## Results for ionisation energy, band gap, surface energy and mean nearest-neighbour distance of films with (11-20) faces

Below, 9 films with (11-20) faces are listed together with their ionisation energy, band gap, surface energy and mean nearest-neighbour distance, which were obtained from PBEsol calculations in VASP.

| crystal | crystal structure | film | ionisation energy (eV) | band gap (eV) | surface energy (J/m²) | mean nearest-neighbour distance (Å) |
|---|---|---|---|---|---|---|
| SiC2(11-20) | P-3m1 | 4.4 Å | 4.8 | 0.16 | 1.959 | 1.5698 |
| ScAl3N4(11-20) | P3m1 | 6.4 Å | 5.1 | 2.61 | 1.859 | 1.8552 |
| AlBPN(11-20) | R3m | 9.5 Å | 5.0 | 0.94 | 1.628 | 1.7154 |
| B2SbAs(11-20) | R3m | 7.1 Å | 5.0 | 0.26 | 1.356 | 2.0862 |
| GaBN2(11-20) | P3m1 | 7.2 Å | 5.3 | 2.08 | 0.742 | 1.6034 |
| LuCuS2(11-20) | P3m1 | 3.8 Å | 5.2 | 2.00 | 0.658 | 2.2950 |
| Al2GaInSb4(11-20) | R3m | 8.8 Å | 4.7 | 0.66 | 0.531 | 2.6756 |
| In3SbAs2(11-20) | P3m1 | 6.6 Å | 4.8 | 0.29 | 0.503 | 2.6653 |
| CdHgS2(11-20) | R3m | 8.3 Å | 5.8 | 1.13 | 0.317 | 2.4742 |

The lowest ionisation energy was calculated for Al2GaInSb4(11-20) and the highest for CdHgS2(11-20), with values of 4.7 eV and 5.8 eV respectively. Crystals with a larger band gap tend to have a higher ionisation energy as well. This tendency is not followed by ScAl3N4(11-20) and CdHgS2(11-20). Although ScAl3N4(11-20) has the larger band gap (2.61 eV, compared with 1.13 eV for CdHgS2(11-20)), its ionisation energy of 5.1 eV is lower than the 5.8 eV of CdHgS2(11-20). A further exception is found for Al2GaInSb4(11-20) and B2SbAs(11-20): the band gap of Al2GaInSb4(11-20) is larger (0.66 eV against 0.26 eV), yet its ionisation energy is lower (4.7 eV against 5.0 eV). A mean ionisation energy of 4.8 eV is found for the 3 crystals that contain antimony, compared with 5.2 eV for the rest.